For this table I ran PySCF 2.15.1 with PBE0 on 14 crystals that contain tellurium and took their minimum direct gaps from the output. All structures had been relaxed with PBE+D3(BJ) first, and I used them as they were. The mean atomic mass I list is simply worked out from the formula of each crystal.

```
crystal    structure  mean atomic mass (u)  minimum direct gap (eV)
WMoTe2Se2       P3m1                   115                      2.4
WTeS             R3m                   114                      2.7
In4TeSe2S       P3m1                    97                      1.5
Mo2TeSe3        P3m1                    93                      2.1
Al4TeSe2S       P3m1                    53                      2.8
In4Te2SeS       P3m1                   103                      1.3
Ga4TeSeS2       P3m1                    69                      1.8
BiTeCl        P6_3mc                   124                      2.4
WTeS           P-3m1                   114                      2.8
BiSbTe3          R3m                   143                      0.8
InTe           P-6m2                   121                      1.4
Mo2TeSe2S       P3m1                    85                      1.9
Ga4TeSe2S       P3m1                    75                      1.9
MoTeS            R3m                    85                      2.5
```

The series Al4TeSe2S 2.8 eV, Ga4TeSe2S 1.9 eV, In4TeSe2S 1.5 eV shows the minimum direct gap dropping steadily as the element moves down the group. I can't find any clear relation between minimum direct gap and mean atomic mass in this table. One caveat: calculations of this sort cannot confirm that every crystal here can be made, and some are only known on paper.